The table lists the electron affinity and ionisation energy of 11 films with (11-20) faces, calculated with WC in SIESTA. All crystal structures used here come from an earlier relaxation with r2SCAN.

```
crystal          crystal structure   film  electron affinity (eV)  ionisation energy (eV)
K4HgP2(11-20)                 R-3m  5.6 Å                     0.4                     1.5
YAlO3(11-20)                  R-3c  7.9 Å                     2.3                     6.4
TiSiC2(11-20)                 P3m1  9.7 Å                     3.1                     4.0
MgHgTe2(11-20)                 R3m  6.9 Å                     3.7                     5.3
Al3AsPN(11-20)                P3m1  3.7 Å                     3.7                     5.4
LiTaO3(11-20)                  R3c  7.8 Å                     3.8                     6.9
Al2GaSb3(11-20)               P3m1  8.7 Å                     3.9                     4.7
AlGa2As3(11-20)               P3m1  8.0 Å                     3.9                     5.0
In2AsP(11-20)                  R3m  6.3 Å                     4.4                     5.0
AlInO3(11-20)                  R3c  5.2 Å                     4.8                     6.4
SiC2(11-20)                   P3m1  8.8 Å                     4.9                     4.9
```

In this set, the electron affinity is largest for SiC2(11-20) (4.9 eV) and smallest for K4HgP2(11-20) (0.4 eV). Within this set, electron affinity and ionisation energy appear unrelated.